Below are the bulk modulus, volume per atom and shear modulus of 10 crystals of three elements. They were calculated, not measured. The method was PET-OMat-S, and the program was UPET 0.3.1.

```
crystal,structure,bulk modulus (GPa),volume per atom (Å³),shear modulus (GPa)
V5W2N7,P-6m2,346.22,9.16,223
Co3Pt2Re3,P-6m2,253.45,13.64,115
Hf2SiN4,Imma,206.88,11.74,90
Ta2WSi6,C222,194.59,14.33,135
VCoSn,half-Heusler,138.06,16.29,46
Mn2NiPd,I4/mmm,134.79,13.75,44
TaNbAl6,C2/m,126.44,16.02,92
Ag2PdSn,Pmmn,93.29,18.20,21
CdNiTe2,R-3m,55.52,23.35,22
In4SbAs3,Pc,44.26,31.32,23
```

- The largest volume per atom in the table belongs to In4SbAs3, with 31.32 Å³. The smallest belongs to V5W2N7, with 9.16 Å³.
- Where the volume per atom is larger, the bulk modulus is mostly lower.
- Co3Pt2Re3 does not fit this pattern when set beside Hf2SiN4. Its volume per atom is larger, 13.64 Å³ against 11.74 Å³. Its bulk modulus is higher, 253.45 GPa against 206.88 GPa.